# Properties of elemental crystals: density and volume per atom

This table gives calculated density and volume per atom for 8 elemental crystals. The calculations used LDA and were run in VASP.

| crystal | structure | density (g/cm³) | volume per atom (Å³) |
|---|---|---|---|
| Ni | Pm-3n | 9.5 | 10.2 |
| Ru | P6_3/mmc | 12.7 | 13.2 |
| Si | Cmmm | 3.2 | 14.6 |
| Li | Pm-3m | 0.6 | 18.7 |
| Tc | diamond | 8.0 | 20.1 |
| As | Cmce | 5.9 | 21.0 |
| Au | diamond | 12.4 | 26.5 |
| Te | P3_121 | 6.8 | 31.3 |

Values of the volume per atom extend from 31.3 Å³ in the case of Te to 10.2 Å³ in the case of Ni. Knowing the volume per atom of a crystal in this table gives little indication of its density. For any crystal, dividing the mean atomic mass in u by the volume per atom in Å³ and multiplying by 1.6605 yields the density in g/cm³.